### Calculated volume per atom and density of crystals of space group P-6

Calculated values of volume per atom and density for 18 crystals of space group P-6 follow. Method: PET-OMat-S. Program: UPET.

\begin{tabular}{lrr}
\hline
crystal & volume per atom (Å³) & density (g/cm³) \\
\hline
Ru4GePb & 16.3 & 11.597 \\
Ru4GeSn & 15.8 & 10.442 \\
TaNbC2 & 12.3 & 10.032 \\
Pd6SiGe2 & 15.2 & 9.886 \\
TiWO2 & 11.7 & 9.355 \\
Y2Ni12As7 & 13.8 & 8.046 \\
Mn3Co3SbAsP & 13.3 & 7.920 \\
Fe6As2P & 12.0 & 7.901 \\
Fe6AsP2 & 11.4 & 7.607 \\
HfSn5O6 & 16.7 & 7.194 \\
TiMoN2 & 10.6 & 6.727 \\
NbVCrN3 & 10.1 & 6.521 \\
Ti3CrMo2N6 & 10.3 & 6.330 \\
BaHgPbSe3 & 42.4 & 5.110 \\
V3Ga3N8 & 13.2 & 4.275 \\
Y3AgTeSeS3 & 37.7 & 3.317 \\
Y3CuTeSeS3 & 35.9 & 3.249 \\
NaY3TeSeS3 & 38.8 & 2.820 \\
\hline
\end{tabular}

The volume per atom ranges from 10.1 Å³ for NbVCrN3 to 42.4 Å³ for BaHgPbSe3. In this table, the volume per atom does not follow the density in any clear way. The density of a crystal is its mean atomic mass over its volume per atom. For mass in u and volume in Å³, the factor 1.6605 converts the ratio to g/cm³.